This exercise uses 10 crystals of three elements. Their effective electron mass and density come from calculations with PW91 in SIESTA 5.4.2.

```
crystal           electron mass (mₑ)  density (g/cm³)
Ga2InP3 (Cmc2_1)               0.076             4.19
Ga5In3N8 (Pm)                  0.078             6.21
Zn6SeS5 (P3m1)                 0.162             4.25
SrSnS2 (Pmm2)                  0.213             4.19
Mg4CdS5 (R3m)                  0.244             2.56
CsAgCl2 (P-3m1)                0.359             4.26
RbAuSe (Cmcm)                  0.456             5.96
TiRuO3 (R3c)                   1.380             6.27
Si2SnO6 (C222)                 1.452             3.03
ScAlO3 (R32)                   1.850             3.85
```

Is the density related to the effective electron mass here? The table shows no clear link. ScAlO3 has the largest effective electron mass in the table, 1.850 mₑ. The smallest effective electron mass belongs to Ga2InP3, with 0.076 mₑ.